Calculated Debye temperature, elastic constant C33, bulk modulus and elastic constant C11 for crystals of space group R-3m

I ran PET-OMat-S calculations in UPET for 13 crystals of space group R-3m, and the table collects the resulting Debye temperature, elastic constant C33, bulk modulus and elastic constant C11.

| crystal | elastic Debye temperature (K) | C33 (GPa) | bulk modulus (GPa) | C11 (GPa) |
|---|---|---|---|---|
| Sc3Al4GaN8 | 874.06 | 498 | 223 | 451 |
| TaVB2 | 578.41 | 371 | 238 | 424 |
| ErNbC2 | 560.11 | 364 | 202 | 389 |
| CoCu | 415.19 | 292 | 169 | 305 |
| CrW4 | 365.17 | 443 | 275 | 443 |
| Rh4SiAs | 353.50 | 244 | 191 | 273 |
| Ge2SeS | 311.15 | 83 | 58 | 102 |
| Cu2AgPt | 276.69 | 225 | 149 | 243 |
| LiBiS2 | 245.00 | 66 | 43 | 86 |
| SiSn | 237.66 | 98 | 48 | 69 |
| Y2BiSb | 215.50 | 76 | 53 | 89 |
| CaP2C | 208.97 | 59 | 29 | 37 |
| AuIrSe2 | 199.83 | 237 | 92 | 127 |

I see a general tendency for the bulk modulus to be higher when the elastic constant C11 is higher. It is a tendency, not a law. The rule does not hold for Sc3Al4GaN8 compared with TaVB2. Its elastic constant C11 is higher (451 GPa versus 424 GPa), but its bulk modulus is lower (223 GPa versus 238 GPa).